# Crystals that contain scandium, calculated mean nearest-neighbour distance, bulk modulus and Young's modulus

The mean nearest-neighbour distance, bulk modulus and Young's modulus of 15 crystals that contain scandium were calculated with SevenNet-0 in SevenNet 0.13.0 and are listed below. The mean atomic mass follows directly from the formula and was not calculated.

```
crystal     structure  mean nearest-neighbour distance (Å)  bulk modulus (GPa)  Young's modulus (GPa)  mean atomic mass (u)
Sc2RuBiO6          R3                                2.103                 131                  103.4                  49.6
Sc3NiBC3           Cm                                1.884                 148                  149.1                  30.1
Sc2Ta2AgAu         Cm                                2.935                 117                   82.3                 126.1
Sc2AlCu3O6       C2/m                                1.905                 139                  134.6                  33.6
ScSb        rock salt                                2.957                  53                   36.2                  83.4
LiScRhSb        F-43m                                2.795                 115                   55.3                  69.1
Sc2InN3         P-3m1                                2.264                 175                  218.2                  41.1
ScAl2InN4        P2/m                                2.129                 207                  274.3                  33.7
ScAl4GaN6        P3m1                                1.927                 185                  217.3                  25.6
Sc2Al2GeC2        R3m                                2.198                 105                   46.8                  34.4
Sc3AlN4        P4/mmm                                2.132                 218                  311.4                  27.2
ScGaAu2Se4      P-3m1                                2.495                  53                   30.3                 103.1
LuYSc2O6        P-6m2                                2.112                 155                  175.2                  45.0
ScNbInC        P6_3mc                                2.427                 121                  106.6                  66.2
LiScBi2O7          C2                                2.048                  74                   76.0                  52.9
```

Young's modulus: maximum 311.4 GPa (Sc3AlN4), minimum 30.3 GPa (ScGaAu2Se4). Bulk modulus and Young's modulus mostly rise together: a higher bulk modulus usually means a higher Young's modulus.

This does not hold for Sc2RuBiO6 and ScNbInC. The bulk modulus of Sc2RuBiO6, 131 GPa, exceeds the 121 GPa of ScNbInC, but the Young's modulus of Sc2RuBiO6 is lower: 103.4 GPa against 106.6 GPa. The 4 crystals that contain nitrogen have a mean Young's modulus of 255.3 GPa, the others one of 90.5 GPa.